## Crystals that contain boron: Young's modulus, elastic constant C13 and formation energy

For this table we took 14 crystals that contain boron and ran PET-OMAD-S calculations in UPET to get their Young's modulus, elastic constant C13 and formation energy. The mean atomic mass was simply worked out from each formula and was not part of the calculated results.

| crystal | structure | mean atomic mass (u) | Young's modulus (GPa) | C13 (GPa) | formation energy (eV/atom) |
|---|---|---|---|---|---|
| HfTa3B8 | P6/mmm | 67.3 | 462.4 | 183.21 | -0.8136 |
| NbMoB4 | P6/mmm | 38.7 | 433.2 | 189.99 | -0.5485 |
| GaB12C2 | R-3m | 14.9 | 416.0 | 16.89 | -0.0103 |
| AlBN2 | P3m1 | 16.5 | 346.7 | 117.67 | -1.0582 |
| MgB2 | P6/mmm | 15.3 | 288.6 | 16.25 | -0.1394 |
| Nb2BAs | P6_3/mmc | 67.9 | 279.6 | 139.13 | -0.7352 |
| SrScB4C4 | P4/m | 22.4 | 252.8 | 34.70 | -0.3116 |
| SrB2C2 | I4/mcm | 26.7 | 228.3 | 29.02 | -0.3113 |
| Si2B13 | R-3m | 13.1 | 224.2 | 10.49 | 0.2571 |
| HfTiB2 | R-3m | 62.0 | 199.8 | 130.30 | -0.3618 |
| CuBS2 | I-42d | 34.6 | 161.8 | 92.88 | -0.4284 |
| InB2SbP2 | P3m1 | 53.4 | 123.5 | 53.96 | 0.2109 |
| Ga3B2Sb2P3 | R3m | 56.7 | 102.8 | 48.00 | 0.0198 |
| In2BSb3 | I-4m2 | 101.0 | 59.3 | 43.75 | 0.2647 |

Looking down the elastic constant C13 column, NbMoB4 came out on top with 189.99 GPa, while Si2B13 was at the other end with 10.49 GPa. We saw formation energy run against elastic constant C13 in the main, so that a higher elastic constant C13 usually went with a lower formation energy.

One exception was InB2SbP2 against SrB2C2. InB2SbP2 had the higher elastic constant C13 (53.96 GPa against 29.02 GPa), yet its formation energy was higher, 0.2109 eV/atom against -0.3113 eV/atom. Likewise, when we put In2BSb3 next to MgB2, In2BSb3 had the higher elastic constant C13 at 43.75 GPa compared with 16.25 GPa, but for formation energy it was the other way round from what the trend suggested, with 0.2647 eV/atom for In2BSb3 being higher than -0.1394 eV/atom for MgB2. Among the 3 crystals that contain carbon, the average elastic constant C13 was 26.87 GPa, against 93.24 GPa among all the others.